Calculated estimated Vickers hardness and band gap of crystals of space group P3m1 that contain phosphorus

The table lists 7 crystals of space group P3m1 that contain phosphorus with their estimated Vickers hardness and band gap, calculated with LDA in Quantum ESPRESSO 7.5.

```
crystal	estimated Vickers hardness (GPa)	band gap (eV)
AlGa2SbP2	6	0.00
Al4AsP3	7	1.51
Al3AsP2	7	1.19
Ga2BP3	10	0.68
AlB2SbP2	12	0.22
GaB2P3	13	0.00
B6Sb5P	14	0.47
```

Split by whether they contain gallium, the crystals give mean band gaps of 0.23 eV (3 crystals) and 0.85 eV (the rest). No tendency linking the estimated Vickers hardness to the band gap can be made out from these values.